We calculated the electron affinity, ionisation energy and band gap of 6 films with (100) faces with r2SCAN+D3(BJ) in the unnamed code. The table gives the values. The calculations started from crystal structures that had been relaxed with r2SCAN.

| crystal | crystal structure | film | electron affinity (eV) | ionisation energy (eV) | band gap (eV) |
|---|---|---|---|---|---|
| SrBiIO2(100) | Cmcm | 5.9 Å | 3.4 | 6.562 | 3.1 |
| SrBiClO2(100) | Cmcm | 5.7 Å | 3.5 | 6.372 | 2.9 |
| In5Sb2P3(100) | Imm2 | 4.3 Å | 3.6 | 5.373 | 1.8 |
| BaLi2GeS4(100) | I-42m | 10.0 Å | 3.6 | 6.360 | 2.7 |
| Cd3SeS2(100) | Imm2 | 8.4 Å | 4.2 | 6.170 | 2.0 |
| Sr2GaSbO6(100) | I4/m | 8.3 Å | 4.5 | 6.207 | 1.7 |

The electron affinity and the band gap mostly ran in opposite directions: crystals with a larger electron affinity generally showed a smaller band gap. Against this tendency, Cd3SeS2(100) had a larger electron affinity than In5Sb2P3(100) (4.2 eV against 3.6 eV) but a band gap that was larger (2.0 eV against 1.8 eV). The largest band gap in the table was found for SrBiIO2(100) (3.1 eV), the smallest band gap for Sr2GaSbO6(100) (1.7 eV).